# A table of crystals of the CsCl type with their elastic constant C12, elastic constant C44, maximum zone-centre phonon frequency without LO shift and longitudinal speed of sound

The table covers 10 crystals of the CsCl type. Its columns give the elastic constant C12, elastic constant C44, maximum zone-centre phonon frequency without LO shift and longitudinal speed of sound, computed with PBEsol in VASP 6.6.1.

\begin{tabular}{lrrrr}
\hline
crystal & C12 (GPa) & C44 (GPa) & max. phonon at Γ, no LO shift (cm⁻¹) & longitudinal speed of sound (km/s) \\
\hline
LuHg & 68.4 & 46.7 & 87 & 3.06 \\
HfZn & 112.4 & 87.1 & 168 & 4.10 \\
GdZn & 51.7 & 42.9 & 135 & 3.45 \\
ZrCu & 120.7 & 48.5 & 160 & 4.69 \\
YHg & 62.7 & 39.7 & 102 & 3.39 \\
HfOs & 146.2 & 113.8 & 156 & 4.75 \\
MnSi & 183.4 & 140.5 & 361 & 7.93 \\
FeRu & 222.0 & 173.8 & 197 & 6.14 \\
TiTc & 141.7 & 66.2 & 274 & 6.30 \\
HfRu & 121.7 & 85.5 & 171 & 5.02 \\
\hline
\end{tabular}

On the whole, a crystal with a higher elastic constant C44 also has a higher elastic constant C12. This is a tendency, not a law. Compare HfZn and TiTc. HfZn has the higher elastic constant C44, 87.1 GPa against 66.2 GPa. But its elastic constant C12, 112.4 GPa, is lower than the 141.7 GPa of TiTc. The elastic constant C44 ranges from 39.7 GPa for YHg to 173.8 GPa for FeRu.